Crystals of three elements: mean nearest-neighbour distance and effective hole mass

Listed here are 9 crystals of three elements with their mean nearest-neighbour distance and effective hole mass, all calculated with r2SCAN using VASP.

| crystal | mean nearest-neighbour distance (Å) | hole mass (mₑ) |
|---|---|---|
| KPO3 (R3m) | 1.7242 | 2.96 |
| Cu7AuO4 (P2/m) | 1.8616 | 0.41 |
| Al2InN3 (Cmc2_1) | 1.9282 | 0.67 |
| TiSiC2 (P-4m2) | 1.9418 | 1.23 |
| HfZnO3 (R3c) | 2.0037 | 2.90 |
| ScNbO4 (P-4m2) | 2.0102 | 1.30 |
| AlGa3P4 (Pmm2) | 2.3611 | 0.26 |
| MgGeSb2 (Pna2_1) | 2.6837 | 0.16 |
| MgCd3Te4 (Amm2) | 2.8182 | 0.26 |

Where the mean nearest-neighbour distance is larger, the effective hole mass is generally smaller. One departure from the tendency involves HfZnO3 and Cu7AuO4. Although HfZnO3 has the larger mean nearest-neighbour distance of the two, at 2.0037 Å against 1.8616 Å, its effective hole mass of 2.90 mₑ is larger than the 0.41 mₑ of Cu7AuO4. The mean nearest-neighbour distance ranges from 1.7242 Å for KPO3 to 2.8182 Å for MgCd3Te4. The mean nearest-neighbour distance of HfZnO3, 2.0037 Å, is close to that of ScNbO4, 2.0102 Å. Their effective hole masses, however, are 2.90 mₑ and 1.30 mₑ.